The entries of the following table give the lattice parameter c, lattice parameter b and volume per atom of 8 crystals of space group Pmc2_1 that contain silicon, as computed with LDA in SIESTA.

| crystal | c (Å) | b (Å) | volume per atom (Å³) |
|---|---|---|---|
| NiPtSiGe | 5.38 | 5.88 | 13.83 |
| VIrSi2 | 5.93 | 4.52 | 13.02 |
| ZrIrSi2 | 5.80 | 4.83 | 15.59 |
| TaIrSi2 | 6.14 | 4.63 | 14.10 |
| TiIrSi2 | 6.24 | 4.62 | 13.67 |
| NiPtSi2 | 5.32 | 5.75 | 13.11 |
| CoPtSi2 | 5.25 | 5.87 | 12.85 |
| PdPtSi2 | 5.54 | 5.97 | 14.56 |

On the whole, the lattice parameter c runs against the lattice parameter b, with crystals of larger lattice parameter b mostly showing a smaller lattice parameter c. Comparing PdPtSi2 with NiPtSi2 shows a departure from the tendency: PdPtSi2 has the larger lattice parameter b (5.97 Å versus 5.75 Å) but the larger lattice parameter c (5.54 Å versus 5.32 Å). Taking the 4 crystals that contain iridium as one group, their mean lattice parameter b comes to 4.65 Å, against 5.87 Å for all other crystals in the table.